**Ionisation energy, minimum direct gap and electron affinity of films with (11-20) faces**

The table listed the ionisation energy, minimum direct gap and electron affinity of 11 films with (11-20) faces, calculated with HSE03 in VASP. The geometries used here came from an earlier relaxation with PBEsol.

\begin{tabular}{lrrrrr}
\hline
crystal & crystal structure & film & ionisation energy (eV) & minimum direct gap (eV) & electron affinity (eV) \\
\hline
Al3As2P(11-20) & P3m1 & 5.9 Å & 5.8 & 0.85 & 5.028 \\
In2CS(11-20) & P3m1 & 7.6 Å & 5.2 & 1.05 & 4.174 \\
Pb5TeSe2S2(11-20) & R-3m & 8.6 Å & 4.9 & 1.54 & 3.440 \\
CdO(11-20) & wurtzite & 5.5 Å & 6.5 & 1.87 & 4.635 \\
LiScS2(11-20) & P-6m2 & 17.4 Å & 5.5 & 2.05 & 3.433 \\
Be3CdSeS3(11-20) & R3m & 5.4 Å & 6.3 & 2.50 & 3.799 \\
AgHF2(11-20) & R-3m & 5.6 Å & 7.1 & 3.69 & 3.357 \\
LiAlS2(11-20) & P3m1 & 5.6 Å & 6.9 & 3.80 & 3.176 \\
BN(11-20) & wurtzite & 3.8 Å & 6.9 & 3.83 & 3.667 \\
Zn3BeSeS3(11-20) & P3m1 & 3.7 Å & 6.9 & 4.28 & 2.639 \\
TiTl2F6(11-20) & P-3m1 & 11.8 Å & 8.3 & 4.72 & 3.595 \\
\hline
\end{tabular}

The crystals with the larger minimum direct gap generally also had the higher ionisation energy. Compared with Al3As2P(11-20), Pb5TeSe2S2(11-20) had a larger minimum direct gap, 1.54 eV against 0.85 eV, but a lower ionisation energy, 4.9 eV against 5.8 eV, contrary to the tendency. The tendency did not hold for BN(11-20) and AgHF2(11-20) either. Of the two, BN(11-20) had the larger minimum direct gap (3.83 eV, against 3.69 eV for AgHF2(11-20)), and yet the ionisation energy of BN(11-20), 6.9 eV, was lower than the 7.1 eV of AgHF2(11-20). The 6 crystals that contain sulfur had a mean ionisation energy of 6.0 eV, the others a mean of 6.9 eV.